### Mean nearest-neighbour distance, density, maximum zone-centre phonon frequency without LO shift and minimum optical phonon frequency for a set of crystals of four elements

The table below lists the mean nearest-neighbour distance, density, maximum zone-centre phonon frequency without LO shift and minimum optical phonon frequency of 6 crystals of four elements. All values were calculated with PET-OMat-S in UPET.

| crystal | structure | mean nearest-neighbour distance (Å) | density (g/cm³) | max. phonon at Γ, no LO shift (cm⁻¹) | min. optical phonon at Γ (cm⁻¹) |
|---|---|---|---|---|---|
| HfTi2CN2 | Imm2 | 2.1544 | 8.191 | 658.8 | 177.8 |
| TiNb2CN2 | I4mm | 2.1565 | 7.016 | 605.7 | 145.7 |
| ScMn6Si3Sn3 | P-6m2 | 2.5867 | 6.829 | 336.7 | 94.3 |
| Ti3NbAl6Ni2 | P2/m | 2.5801 | 4.762 | 368.8 | 80.3 |
| TaCuBr2F | Pmmm | 2.4921 | 6.067 | 479.9 | -33.5 |
| Zr2TaVSi4 | Pmm2 | 2.6183 | 6.548 | 395.8 | -49.0 |

At 177.8 cm⁻¹, HfTi2CN2 tops the table in minimum optical phonon frequency, while Zr2TaVSi4 sits at the bottom with -49.0 cm⁻¹. The minimum optical phonon frequency mostly follows the density. Crystals whose density is higher generally show a higher minimum optical phonon frequency. A case that breaks the pattern is Zr2TaVSi4. Its density of 6.548 g/cm³ is higher than the 4.762 g/cm³ of Ti3NbAl6Ni2, and yet its minimum optical phonon frequency, at -49.0 cm⁻¹, is lower than the 80.3 cm⁻¹ of Ti3NbAl6Ni2.

A word on the phonon frequencies listed here: any negative number marks an imaginary frequency, which tells us the structure is unstable in this form.